The table below lists the band gap, elastic constant C11 and volume per atom of 8 crystals with the rock-salt structure, all calculated with rSCAN in GPAW.

| crystal | band gap (eV) | C11 (GPa) | volume per atom (Å³) |
|---|---|---|---|
| RbBr | 4.8 | 34.25 | 41.35 |
| TlI | 2.4 | 40.33 | 43.60 |
| TlCl | 2.6 | 49.52 | 32.90 |
| PbTe | 1.0 | 113.66 | 34.85 |
| PbSe | 0.6 | 128.15 | 29.43 |
| BaO | 2.4 | 137.35 | 21.52 |
| InN | 0.4 | 291.93 | 12.56 |
| AlN | 5.4 | 474.63 | 8.23 |

The highest elastic constant C11 belongs to AlN (474.63 GPa). The lowest elastic constant C11 belongs to RbBr (34.25 GPa). As a rule of thumb for this table, the elastic constant C11 is lower in crystals whose volume per atom is larger. TlI and RbBr go against this. Although TlI has the larger volume per atom of the two, 43.60 Å³ against 41.35 Å³, its elastic constant C11 is higher, 40.33 GPa against 34.25 GPa.